**Calculated maximum atomic spin moment, volume per atom and formation energy for crystals that contain hafnium**

For 12 crystals that contain hafnium, the table gives the maximum atomic spin moment, volume per atom and formation energy. These values come from calculations with PBE, carried out in VASP. The mean atomic mass in the table is taken from the formula rather than from the calculations.

| crystal | structure | mean atomic mass (u) | max. spin moment of an atom (μB) | volume per atom (Å³) | formation energy (eV/atom) |
|---|---|---|---|---|---|
| HfTiMn3Fe | P6_3/mmc | 74.5 | 0.0 | 13.20 | -0.24 |
| Hf2Ta2Fe2C | I-4m2 | 120.4 | 0.0 | 14.89 | -0.34 |
| Hf4CrSi | P4/mcc | 132.3 | 0.0 | 18.78 | -0.27 |
| Hf6Mn16Ge7 | Fm-3m | 84.8 | 2.4 | 14.20 | -0.28 |
| Hf4Ni3Sb2As6 | P-4m2 | 105.5 | 0.0 | 18.01 | -0.56 |
| Hf6Zn16Co7 | Fm-3m | 87.2 | 0.7 | 14.62 | -0.16 |
| HfMn2SnO6 | R3 | 50.3 | 4.4 | 12.12 | -2.09 |
| Hf3Ni2RuGe3 | Amm2 | 108.0 | 0.0 | 15.79 | -0.69 |
| Zr2HfCrN4 | R3m | 58.6 | 2.1 | 11.15 | -1.42 |
| HfFeAs | Pnma | 103.1 | 0.4 | 14.96 | -0.70 |
| Hf3Co2PtPb3 | P-6 | 163.3 | 0.0 | 18.99 | -0.22 |
| ZrHfTi2Cr2N6 | C2 | 46.1 | 2.4 | 10.25 | -1.29 |

The mean atomic mass and the volume per atom tend to move together. A higher mean atomic mass usually comes with a larger volume per atom, but not in every case. Hf2Ta2Fe2C does not fit this tendency: its mean atomic mass is higher than that of Hf4Ni3Sb2As6 (120.4 u against 105.5 u), yet its volume per atom is smaller (14.89 Å³ against 18.01 Å³).